### Calculated defect formation energy, maximum shift of a host atom and outward shift of the neighbours of aluminium vacancies

This table covers 8 aluminium vacancies. Its columns give the defect formation energy, maximum shift of a host atom and outward shift of the neighbours, computed with r2SCAN using VASP.

| crystal | crystal structure | defect | defect formation energy (eV) | max. shift of a host atom (Å) | mean outward shift of neighbours (Å) |
|---|---|---|---|---|---|
| AlIn2PN2 | Cm | Al vacancy (next to 1 N), cell of 35 atoms | 5.7 | 0.632 | 0.27 |
| Al2GaInP4 | R3m | Al vacancy (site 2 of 2), cell of 31 atoms | 5.2 | 0.067 | 0.04 |
| NbAlRu2 | Heusler | Al vacancy, cell of 31 atoms | 5.0 | 0.038 | 0.01 |
| Al3SbAsP | P3m1 | Al vacancy (next to 3 P and 1 Sb), cell of 23 atoms | 3.9 | 0.403 | 0.01 |
| AlAs | wurtzite | Al vacancy, cell of 35 atoms | 3.2 | 0.070 | -0.04 |
| TiAl6W | C2/m | Al vacancy (next to 8 Al, 2 Ti and 2 W), cell of 23 atoms | 1.8 | 0.101 | -0.02 |
| Al | P6_3/mmc | Al vacancy (site 1 of 2), cell of 35 atoms | 0.8 | 0.035 | -0.03 |
| SrAl4 | I4/mmm | Al vacancy (5-fold site), cell of 24 atoms | 0.8 | 0.154 | -0.15 |

The Al vacancy in AlIn2PN2 has the largest outward shift of the neighbours here, 0.27 Å. The Al vacancy in SrAl4 has the smallest, -0.15 Å. The outward shift of the neighbours and the defect formation energy tend to move together. A larger outward shift of the neighbours usually comes with a higher defect formation energy. There can be exceptions. Not every pair follows this. For the Al vacancy in TiAl6W, the outward shift of the neighbours is -0.02 Å, above the -0.04 Å of the Al vacancy in AlAs. But the defect formation energy of the Al vacancy in TiAl6W is 1.8 eV, which is lower than the 3.2 eV of the Al vacancy in AlAs. These are neutral defects. Their energies count atoms as exchanged with the pure elements.